This table contains 18 point defects in crystals that contain niobium together with their outward shift of the neighbours and density of states near the Fermi level. None of the values were taken from elsewhere, since I calculated all of them with r2SCAN in the unnamed plane-wave code.

| crystal | crystal structure | defect | mean outward shift of neighbours (Å) | DOS within 0.4 eV of the Fermi level (states/eV per atom) |
|---|---|---|---|---|
| NbS2 | – | S vacancy, sheet, cell of 35 atoms | 0.27 | 0.51 |
| TiNbB2 | Amm2 | B vacancy (site 2 of 2), cell of 27 atoms | 0.15 | 0.42 |
| NbN | WC type | Nb vacancy, −0.8% biaxial strain in the (0001) plane, cell of 35 atoms | 0.11 | 0.18 |
| NbC | rock salt | C vacancy, cell of 53 atoms | 0.09 | 0.38 |
| HfNbC2 | P4/mmm | C vacancy (next to 4 Hf and 2 Nb), cell of 31 atoms | 0.08 | 0.27 |
| Nb15In | Pm-3m | In-on-Nb antisite (site 3 of 4), cell of 32 atoms | 0.08 | 1.03 |
| TaNbW2S8 | – | Ta-on-W antisite, sheet, cell of 36 atoms | 0.04 | 0.39 |
| TiNb | Cmmm | Ti-on-Nb antisite, cell of 32 atoms | 0.04 | 1.59 |
| TaNbCN | Pmm2 | N vacancy, cell of 31 atoms | 0.03 | 0.48 |
| TiNbSi4 | Amm2 | Nb-on-Ti antisite, cell of 30 atoms | 0.03 | 0.38 |
| TiTaNb2C4 | P2/m | Nb-on-Ti antisite, cell of 32 atoms | 0.02 | 0.33 |
| Nb2AlC | P6_3/mmc | Nb-on-Al antisite, cell of 32 atoms | 0.02 | 0.39 |
| TaNbVN3 | P-6 | Nb vacancy, cell of 35 atoms | 0.02 | 0.26 |
| Ta4Nb4CN3 | P3m1 | N vacancy (site 1 of 3), cell of 47 atoms | −0.01 | 0.46 |
| NbAl10Mo | R-3 | Mo-on-Al antisite (next to 9 Al and 3 Nb), cell of 48 atoms | −0.01 | 0.25 |
| HfNbAl6 | C2/m | Nb-on-Hf antisite, cell of 48 atoms | −0.02 | 0.23 |
| NbW2Mo2C5 | P3m1 | W-on-Nb antisite, cell of 40 atoms | −0.04 | 0.28 |
| Nb | bcc | Nb vacancy, cell of 31 atoms | −0.16 | 1.19 |

I found the highest density of states near the Fermi level for the Ti-on-Nb antisite in TiNb, at 1.59 states/eV per atom, while the lowest belongs to the Nb vacancy in NbN, at 0.18 states/eV per atom. The density of states near the Fermi level and the outward shift of the neighbours do not seem to be related in any clear way here.